### Computed densities of states near the Fermi level for a set of crystals of three elements

This entry collects the densities of states near the Fermi level of 11 crystals of three elements. The values are results of LDA (VWN) calculations performed with FLEUR MaX-R8.1. The crystal structures had previously been relaxed with r2SCAN+rVV10, and these calculations were made on the relaxed structures. The values of mean atomic mass are taken from the formula of each crystal and were not calculated.

| crystal | structure | mean atomic mass (u) | DOS within 0.2 eV of the Fermi level (states/eV per atom) |
|---|---|---|---|
| B2PN | P-3m1 | 16.65 | 0.29 |
| Al2PN | P-3m1 | 24.74 | 0.30 |
| MgCdO2 | P4/nmm | 42.18 | 0.12 |
| Ga2Ge2S5 | P-3m1 | 49.45 | 0.12 |
| TiSn2S6 | P-31m | 53.07 | 0.15 |
| MoSnS4 | P2/m | 57.15 | 0.41 |
| ZrTiSe4 | P2/m | 75.83 | 0.22 |
| HfTeO | P3m1 | 107.36 | 0.30 |
| Cd3Te2Se | P-3m1 | 111.90 | 0.43 |
| AlPbTe3 | P-31m | 123.40 | 0.64 |
| PtMoTe4 | P-6m2 | 133.57 | 0.47 |

Averaged over the 4 crystals that contain tellurium, the density of states near the Fermi level amounts to 0.46 states/eV per atom. For the others, the average is 0.23 states/eV per atom. The mean atomic mass generally increases with the density of states near the Fermi level. Where the density of states near the Fermi level is higher, the mean atomic mass is for the most part higher too.

The tendency does not hold for B2PN and Ga2Ge2S5. With a density of states near the Fermi level of 0.29 states/eV per atom, B2PN lies above Ga2Ge2S5 at 0.12 states/eV per atom, yet the mean atomic mass of B2PN is lower, with 16.65 u against 49.45 u. A further exception is found in Al2PN and TiSn2S6: Al2PN has the higher density of states near the Fermi level (0.30 states/eV per atom against 0.15 states/eV per atom), yet its mean atomic mass (24.74 u) is lower than that of TiSn2S6 (53.07 u).